The table lists lattice parameter a, band gap and formation energy for 9 crystals of space group I4mm that contain oxygen, calculated with optB88-vdW in SIESTA.

```
crystal  a (Å)  band gap (eV)  formation energy (eV/atom)
WSnO5    5.378          1.618                      −1.774
TaSbO5   5.380          1.218                      −1.868
WMoO5    5.285          0.000                      −2.071
VMoO5    5.127          0.000                      −2.233
NbMoO5   5.290          0.000                      −2.357
TiWO5    5.185          0.699                      −2.632
TaVO5    5.147          0.162                      −2.635
HfMoO5   5.322          0.870                      −2.659
TaNbO5   5.297          1.213                      −2.832
```

Crystals with a larger lattice parameter a mostly have a larger band gap as well. Compare WMoO5 and TaVO5: lattice parameter a 5.285 Å against 5.147 Å, band gap 0.000 eV against 0.162 eV. Here the larger lattice parameter a comes with a band gap that is smaller. NbMoO5 and TiWO5 form another exception: NbMoO5 has the larger lattice parameter a (5.290 Å against 5.185 Å), yet its band gap is smaller (0.000 eV against 0.699 eV).